# Crystals that contain bismuth and their calculated volume per atom, effective electron mass and effective hole mass

I used VASP 6.6.1 with PBEsol to calculate the volume per atom, effective electron mass and effective hole mass of 11 crystals that contain bismuth, and the table lists the results.

```json
[
  {"crystal": "LiBiO3", "structure": "R3c", "volume per atom (Å³)": 11.637, "electron mass (mₑ)": 0.492, "hole mass (mₑ)": 1.97},
  {"crystal": "NaSn2BiO6", "structure": "R3", "volume per atom (Å³)": 13.016, "electron mass (mₑ)": 1.017, "hole mass (mₑ)": 1.70},
  {"crystal": "CaBi2O6", "structure": "Pmn2_1", "volume per atom (Å³)": 14.506, "electron mass (mₑ)": 0.911, "hole mass (mₑ)": 3.32},
  {"crystal": "Pb2Bi2O7", "structure": "Fd-3m", "volume per atom (Å³)": 14.694, "electron mass (mₑ)": 2.422, "hole mass (mₑ)": 4.31},
  {"crystal": "ScBiH6", "structure": "Fm-3m", "volume per atom (Å³)": 16.614, "electron mass (mₑ)": 1.380, "hole mass (mₑ)": 0.49},
  {"crystal": "CdBiS2I", "structure": "C2/m", "volume per atom (Å³)": 26.107, "electron mass (mₑ)": 0.274, "hole mass (mₑ)": 0.85},
  {"crystal": "Ge2Bi2Se5", "structure": "Cm", "volume per atom (Å³)": 26.810, "electron mass (mₑ)": 0.133, "hole mass (mₑ)": 0.26},
  {"crystal": "Rb2CuBiCl6", "structure": "Fm-3m", "volume per atom (Å³)": 27.265, "electron mass (mₑ)": 0.377, "hole mass (mₑ)": 0.43},
  {"crystal": "K4AgAuBi2", "structure": "C2/m", "volume per atom (Å³)": 34.416, "electron mass (mₑ)": 0.252, "hole mass (mₑ)": 1.16},
  {"crystal": "Li2TlBiCl6", "structure": "Fm-3m", "volume per atom (Å³)": 35.046, "electron mass (mₑ)": 1.063, "hole mass (mₑ)": 0.16},
  {"crystal": "Ba4BiPSe", "structure": "I4mm", "volume per atom (Å³)": 41.866, "electron mass (mₑ)": 0.093, "hole mass (mₑ)": 0.54}
]
```

As a tendency, the effective hole mass and the volume per atom run in opposite directions: the crystals whose effective hole mass is larger mostly have a volume per atom that is smaller. Compared with ScBiH6, K4AgAuBi2 has a larger effective hole mass, 1.16 mₑ against 0.49 mₑ. Its volume per atom, however, is larger: 34.416 Å³ for K4AgAuBi2 and 16.614 Å³ for ScBiH6. Among these crystals, the volume per atom reaches its maximum of 41.866 Å³ for Ba4BiPSe and its minimum of 11.637 Å³ for LiBiO3.